For 7 crystals that contain silicon, the band gaps were calculated with PBE, using CP2K 2026.2, and are listed below. The crystal structures were relaxed beforehand with r2SCAN. The column of mean atomic mass is derived from the formula alone.

| crystal | structure | band gap (eV) | mean atomic mass (u) |
|---|---|---|---|
| Si2GeSnSe8 | P3 | 0.000 | 73 |
| PdPt3Si2Ge2 | Pm | 0.000 | 112 |
| Pd2W3Si4 | C2/m | 0.000 | 97 |
| Si3Ge2Sn | P3m1 | 0.194 | 58 |
| OsSi | P2_13 | 0.534 | 109 |
| ZrSi5C6 | P3m1 | 0.984 | 25 |
| SiGeO4 | P6_3mc | 4.349 | 27 |

The mean atomic mass and the band gap tend to move in opposite directions: where the mean atomic mass is higher, the band gap is mostly smaller. Compared with Si2GeSnSe8, OsSi has a higher mean atomic mass (109 u against 73 u) but a band gap that is larger (0.534 eV against 0.000 eV). This pair runs against the tendency.